**Mean nearest-neighbour distance and band gap for a set of crystals that contain silicon**

For 16 crystals that contain silicon, the table gives mean nearest-neighbour distance and band gap. The values come from WC calculations run in ABINIT. The mean atomic mass is not a calculated result. It follows from the formula.

```
crystal,mean atomic mass (u),mean nearest-neighbour distance (Å),band gap (eV)
SiSn3 (P-4m2),96.1,2.6798,0.0
SiGe (zinc blende),50.4,2.3994,0.5
SiO2 (C222_1),20.0,1.6077,5.7
TiSiO4 (F-43m),23.3,1.6518,4.1
Si5Sn (I-4m2),43.2,2.4027,0.2
Si5Ge (I-4m2),35.5,2.3610,0.4
Pt2Si (I4/mmm),139.4,2.4712,0.0
WSi2 (P6_222),80.0,2.5655,0.0
WSi2 (P6/mmm),80.0,2.5208,0.0
SiO2 (P3_221),20.0,1.6127,5.8
WSi2 (fluorite),80.0,2.5326,0.0
Si5Sn (P3m1),43.2,2.3826,0.0
SiGeO4 (Cmmm),27.5,1.8073,3.1
NbSiC2 (P6_3mc),36.3,1.9534,0.0
SiO2 (Fd-3m),20.0,1.6068,5.6
WSi2 (I4/mmm),80.0,2.5982,0.0
```

- On the whole, mean atomic mass follows mean nearest-neighbour distance: where the mean nearest-neighbour distance is larger, the mean atomic mass tends to be higher.
- The trend does not hold for WSi2 (I4/mmm) and Pt2Si. Although the mean nearest-neighbour distance of WSi2 (I4/mmm) is larger (2.5982 Å versus 2.4712 Å), its mean atomic mass is lower (80.0 u versus 139.4 u).
- SiSn3 and SiO2 (Fd-3m) mark the two ends of the range in mean nearest-neighbour distance, with 2.6798 Å and 1.6068 Å.